The ionisation energy and band gap in this table came from PBE calculations run in CP2K, one for each of the 9 films that contain oxygen. All the crystal structures had been relaxed beforehand with r2SCAN, and those were the structures the calculations used.

```
crystal          crystal structure    film  ionisation energy (eV)  band gap (eV)
SnO2(001)                     Pbcn  10.5 Å                     7.1            0.5
In2O3(0001)                   R-3c   9.7 Å                     6.4            1.4
Ag2CO3(001)                 P2_1/m   9.8 Å                     6.2            1.1
MgTi2O5(001)                  Cmcm  15.0 Å                     6.1            2.2
Ta2O5(010)                    Cmmm  13.1 Å                     5.5            1.0
Li3Al2GaO6(010)               C2/m   4.3 Å                     5.5            2.4
ZrO2(100)                 P4_2/nmc   5.4 Å                     4.8            2.6
LaYO3(11-20)                 P-3m1   7.5 Å                     4.1            2.8
LuYO3(11-20)                  P3m1   5.5 Å                     3.8            2.2
```

The highest ionisation energy in the table belonged to SnO2(001) (7.1 eV), and the lowest ionisation energy belonged to LuYO3(11-20) (3.8 eV). As a tendency rather than a strict rule, the crystals with the larger band gaps had the lower ionisation energies. In2O3(0001) and Ta2O5(010) were among the cases that broke the trend. With 1.4 eV, In2O3(0001) had a band gap that was larger than the 1.0 eV of Ta2O5(010), and still its ionisation energy of 6.4 eV was higher than the 5.5 eV of Ta2O5(010).